Calculated values of the product of resistivity and mean free path, c-axis Drude plasma energy, lattice parameter c and density of states near the Fermi level are reported here for 9 crystals of the WC type. All calculations used PBEsol as implemented in VASP.

| crystal | resistivity × mean free path (×10⁻¹⁶ Ω m²) | c-axis Drude plasma energy (eV) | c (Å) | DOS within 0.2 eV of the Fermi level (states/eV per atom) |
|---|---|---|---|---|
| CrC | 12.6 | 4.8 | 2.60 | 0.316 |
| PtTe | 11.5 | 7.0 | 3.15 | 0.588 |
| MoGe | 19.1 | 4.2 | 3.57 | 0.376 |
| LiPd | 10.2 | 3.5 | 4.14 | 0.324 |
| CoCu | 6.1 | 5.7 | 4.17 | 1.060 |
| FePd | 8.3 | 5.0 | 4.27 | 0.887 |
| PtIr | 4.6 | 7.1 | 4.49 | 1.684 |
| AgSb | 8.8 | 7.1 | 4.53 | 0.396 |
| AgIr | 7.6 | 3.1 | 4.76 | 1.153 |

In general, the lattice parameter c is smaller where the product of resistivity and mean free path is larger, although the trend is not strict. AgSb and CoCu run against this tendency. The product of resistivity and mean free path of AgSb is larger (8.8 ×10⁻¹⁶ Ω m² against 6.1 ×10⁻¹⁶ Ω m²), yet its lattice parameter c is larger (4.53 Å against 4.17 Å). AgIr and PtIr also do not follow the trend. The product of resistivity and mean free path is larger for AgIr (7.6 ×10⁻¹⁶ Ω m²) than for PtIr (4.6 ×10⁻¹⁶ Ω m²), while the lattice parameter c of AgIr (4.76 Å) is larger than that of PtIr (4.49 Å). Of all entries, the lattice parameter c is largest for AgIr, at 4.76 Å, and smallest for CrC, at 2.60 Å.